### Band gaps in crystals of space group R-3 that contain oxygen

The band gaps of 7 crystals of space group R-3 that contain oxygen were calculated with PBE+D3(BJ) in GPAW and are tabulated below. Structures had previously been relaxed with PBE. Mean atomic mass is fixed by the formula and needs no calculation.

| crystal | mean atomic mass (u) | band gap (eV) |
|---|---|---|
| LiBiO3 | 52.78 | 1.2 |
| ZnSnO3 | 46.42 | 1.2 |
| ZnGeO3 | 37.20 | 2.0 |
| LiSbO3 | 35.34 | 2.9 |
| AlGaO3 | 28.94 | 3.8 |
| ZnSiO3 | 28.29 | 3.5 |
| Al3GaO6 | 24.67 | 4.6 |

The band gap broadly runs against the mean atomic mass: crystals whose mean atomic mass is higher mostly have a smaller band gap. The tendency does not hold for AlGaO3 and ZnSiO3: the mean atomic mass of AlGaO3 is higher (28.94 u against 28.29 u), while its band gap is larger (3.8 eV against 3.5 eV). In the series ZnSiO3 3.5 eV, ZnGeO3 2.0 eV, ZnSnO3 1.2 eV, where one element moves down a group of the periodic table, the band gap falls at each step.